## Density of states near the Fermi level, surface energy and mean nearest-neighbour distance across films with (110) faces

For 9 films with (110) faces, we calculated the density of states near the Fermi level, surface energy and mean nearest-neighbour distance. The calculations used r2SCAN and were carried out in the unnamed plane-wave code.

```
crystal       crystal structure    film  DOS within 0.2 eV of the Fermi level (states/eV per atom)  surface energy (J/m²)  mean nearest-neighbour distance (Å)
BeNi(110)             CsCl type   9.1 Å                                                        0.4                    2.5                               2.2186
VRu(110)              CsCl type  12.6 Å                                                        1.3                    2.5                               2.5232
Y4HfN5(110)                I4/m  21.3 Å                                                        0.2                    1.9                               2.3005
MnAl2Ni(110)             P4/mmm   7.9 Å                                                        0.5                    1.7                               2.4684
Nb2Au3(110)              I4/mmm   8.1 Å                                                        0.9                    1.7                               2.8169
ScHfCu2(110)             P4/mmm   6.8 Å                                                        1.1                    1.7                               2.6895
TiNbC2(110)              P4/mmm   8.8 Å                                                        0.2                    1.6                               2.1289
NiSi2(110)             fluorite  17.3 Å                                                        0.3                    1.2                               2.3011
InAuSn(110)                C2/m  10.7 Å                                                        0.4                    0.6                               2.7568
```

There is a clear tendency here. The mean nearest-neighbour distance is usually larger when the density of states near the Fermi level is higher. VRu(110) and Nb2Au3(110) break the pattern. The density of states near the Fermi level of VRu(110), 1.3 states/eV per atom, is higher than the 0.9 states/eV per atom of Nb2Au3(110). Even so, its mean nearest-neighbour distance is smaller: 2.5232 Å against 2.8169 Å.